## Computed values of defect formation energy, outward shift of the neighbours and maximum shift of a host atom in point defects in crystals that contain molybdenum

This table covers 12 point defects in crystals that contain molybdenum. For each crystal it gives defect formation energy, outward shift of the neighbours and maximum shift of a host atom. The values come from PBE+D3(BJ) calculations run in the unnamed plane-wave code.

| crystal | crystal structure | defect | defect formation energy (eV) | mean outward shift of neighbours (Å) | max. shift of a host atom (Å) |
|---|---|---|---|---|---|
| NbMoS4 | P-6m2 | Nb-on-Mo antisite, +3% biaxial strain in the (0001) plane, cell of 24 atoms | -0.861 | 0.03 | 0.03 |
| W2Mo2Te7Se | Pm | Mo vacancy (next to 6 Te and 2 W), cell of 23 atoms | 2.280 | 0.03 | 0.61 |
| Mo2TeSe3 | P3m1 | Se vacancy (site 3 of 3), −1.5% biaxial strain in the (0001) plane, cell of 23 atoms | 3.071 | -0.06 | 0.08 |
| Ta2WMoS8 | Cm | S vacancy (site 7 of 8), cell of 23 atoms | 3.323 | -0.01 | 0.05 |
| TaMo3Se2S6 | Imm2 | S vacancy (next to 3 Mo), cell of 23 atoms | 3.540 | -0.02 | 0.04 |
| NbW2MoS8 | Pmm2 | S-on-W antisite (site 1 of 2), cell of 24 atoms | 4.575 | 0.06 | 0.15 |
| WMoSe2S2 | P-6m2 | S-on-W antisite, cell of 24 atoms | 4.691 | 0.03 | 0.10 |
| WMoSe4 | P-6m2 | W vacancy, cell of 23 atoms | 4.835 | -0.04 | 0.05 |
| WMo3Se6S2 | Cm | Mo vacancy (site 3 of 3), cell of 23 atoms | 5.139 | -0.01 | 0.52 |
| NbMoSe4 | Cm | Nb vacancy, cell of 35 atoms | 5.273 | -0.12 | 0.16 |
| NbMoSe2S2 | P3m1 | Mo vacancy, cell of 23 atoms | 5.459 | 0.03 | 0.44 |
| WMoS4 | P-6m2 | Mo vacancy, cell of 23 atoms | 6.922 | -0.02 | 0.03 |

Averaged over the 8 crystals that contain selenium, the maximum shift of a host atom is 0.25 Å. Averaged over the others, it is 0.07 Å. In this table, the maximum shift of a host atom and the outward shift of the neighbours show no clear relation.